# Results for crystals that contain lithium: volume per atom and density

The table lists the volume per atom and density of 7 crystals that contain lithium, calculated with PBE in VASP. As a rule, PBE overestimates volumes slightly, which makes the calculated densities slightly too low.

```
crystal            volume per atom (Å³)  density (g/cm³)
Li2ICl (P4/mmm)                  22.688             3.22
Li12Ag3Hg (Pm-3m)                16.917             3.73
LiAgSi2B2 (P-3m1)                13.619             3.91
Li2SbOF5 (P3_1)                  11.528             3.95
NaLiCo2O4 (P2/m)                  9.015             4.88
LiNbO2 (P-6m2)                   10.321             5.30
Li2PtH2 (I4/mmm)                 10.022             6.99
```

In most cases, where the density is higher, the volume per atom is smaller. LiNbO2 and NaLiCo2O4 depart from this pattern. The density is higher for LiNbO2 (5.30 g/cm³) than for NaLiCo2O4 (4.88 g/cm³), yet the volume per atom of LiNbO2, at 10.321 Å³, is larger than the 9.015 Å³ found for NaLiCo2O4. The higher density of LiNbO2 despite its larger volume per atom follows from its mean atomic mass, 33 u, compared with 26 u for NaLiCo2O4. Averaged over the 3 crystals that contain oxygen, the volume per atom is 10.288 Å³. Over the remaining crystals it is 15.812 Å³.